# Lattice parameter a, density, formation energy and density of states near the Fermi level of crystals of space group I4/mmm that contain carbon from calculation

For 7 crystals of space group I4/mmm that contain carbon, the lattice parameter a, density, formation energy and density of states near the Fermi level given below were calculated with r2SCAN+rVV10 using VASP 6.6.1.

| crystal | a (Å) | density (g/cm³) | formation energy (eV/atom) | DOS within 0.2 eV of the Fermi level (states/eV per atom) |
|---|---|---|---|---|
| Ti2CO2 | 3.844 | 3.690 | −1.3650 | 0.1 |
| Ti2Se2C | 4.098 | 4.524 | −0.8308 | 0.4 |
| Ti2Te2C | 4.143 | 5.314 | −0.5876 | 0.7 |
| Sn2CS2 | 4.784 | 5.759 | 0.4716 | 0.3 |
| Ti2CS2 | 4.054 | 3.224 | −0.9537 | 0.2 |
| LaC2 | 3.935 | 5.327 | −0.3911 | 0.3 |
| Hf2CS2 | 4.328 | 7.075 | −1.0747 | 0.1 |

Of all entries, Sn2CS2 has the largest lattice parameter a (4.784 Å) and Ti2CO2 has the smallest (3.844 Å). A larger lattice parameter a tends to go with a higher density in this table. For Ti2Se2C and LaC2, the lattice parameter a is 4.098 Å and 3.935 Å, and the density is 4.524 g/cm³ and 5.327 g/cm³. Here the crystal with the larger lattice parameter a has the lower density, against the tendency. Of the crystals listed, 3 contain sulfur. Their mean lattice parameter a is 4.389 Å, compared with 4.005 Å for the others.